Band gaps for crystals that contain indium

We calculated the band gaps for 11 crystals that contain indium with PBEsol in GPAW, and the results are listed below. A different method, PBE, was used earlier to relax the crystal structures. The mean atomic mass in the table is not a result of the calculations. It follows directly from the chemical formula.

```
crystal             mean atomic mass (u)  band gap (eV)
AlInO3 (R32)                          38           2.25
ZnAlInO4 (Imma)                       39           1.87
ScInO3 (Cm)                           42           2.18
ScAlIn2N4 (P4mm)                      45           0.45
AlGa2In3N6 (Cm)                       50           0.53
LiInSe2 (R-3m)                        70           0.75
Al2InSb2N (I-4m2)                     71           0.00
Zr2InNi2 (P4/mbm)                     83           0.00
GaInAs2 (P3m1)                        84           0.00
GaInSe3 (P6_3/mmc)                    84           0.00
InAg (P3m1)                          111           0.00
```

As a general tendency, the mean atomic mass is lower where the band gap is larger. Here is one case that does not fit: the band gap is 0.75 eV for LiInSe2 and 0.45 eV for ScAlIn2N4, while the mean atomic mass is 70 u for LiInSe2 and 45 u for ScAlIn2N4, so LiInSe2 has the higher mean atomic mass of the two. We can split the table into two groups: 3 crystals that contain oxygen, with a mean band gap of 2.10 eV, and the rest, with a mean of 0.22 eV.